The table below gives the band gaps of 9 crystals of space group Pmc2_1, calculated with LDA in SIESTA 5.4.2. The structures used here had already been relaxed with another method, PBEsol. The mean atomic mass follows from the formula of each crystal and was not calculated.

```
crystal,band gap (eV),mean atomic mass (u)
GaAlN2,3.16,31
GaInN2,0.60,53
PtIrSiGe,0.00,122
ScVSi2,0.00,38
CoNiSi2,0.00,43
TaVO5,0.81,45
ScGaN2,2.50,36
MgZnO2,2.13,30
ZrTiSi2,0.00,49
```

The mean band gap is 0.00 eV for the 4 crystals that contain silicon and 1.84 eV for all the others. In most cases, going to a crystal with a larger band gap brings a lower mean atomic mass. GaInN2 and ScVSi2 run against this: GaInN2 has the larger band gap (0.60 eV against 0.00 eV), yet its mean atomic mass is higher (53 u against 38 u).